MACE-MPA-0 calculations performed in MACE 0.3.16 provide the density, minimum optical phonon frequency, bulk modulus and elastic constant C11 of the 19 crystals of space group R-3m collected here.

```
crystal	density (g/cm³)	min. optical phonon at Γ (cm⁻¹)	bulk modulus (GPa)	C11 (GPa)
NiAgPt2	15.408	51.10	186.6	314
Ta5Nb3C8	11.767	61.34	364.9	623
Fe3Ni4Pt	10.266	96.11	190.9	308
CdNiO2	7.378	132.76	175.5	277
V4MoN5	6.893	-90.90	270.8	387
ZrV4N5	6.519	83.51	243.5	332
Ga3AlN4	6.470	94.05	211.5	421
YNbC2	6.394	131.40	205.9	372
Sn3PbS4	5.599	-32.71	54.5	83
Ti4VN5	5.554	124.80	240.1	421
NbAlC2	5.551	137.93	248.9	401
Zr2Hf2SnS10	5.402	26.29	54.3	186
Y2ScAlN4	5.158	99.92	185.8	338
CoCuSi4	4.706	52.24	136.5	180
SrCeH6	4.678	102.93	57.9	144
SrCaO2	4.194	130.75	92.4	173
LiInS2	4.058	138.31	53.7	121
Mg2AsBr	3.607	-40.84	42.2	84
CsRbH2	3.107	44.78	15.3	26
```

Bulk modulus and elastic constant C11 are positively correlated in this set: crystals whose bulk modulus is higher mostly have a higher elastic constant C11. This does not apply to every pair. V4MoN5 has a higher bulk modulus than Ga3AlN4 (270.8 GPa and 211.5 GPa) and nevertheless a lower elastic constant C11 (387 GPa and 421 GPa).

In the table, negative phonon frequencies stand for imaginary frequencies. Where they occur, the structure is not stable in the given form.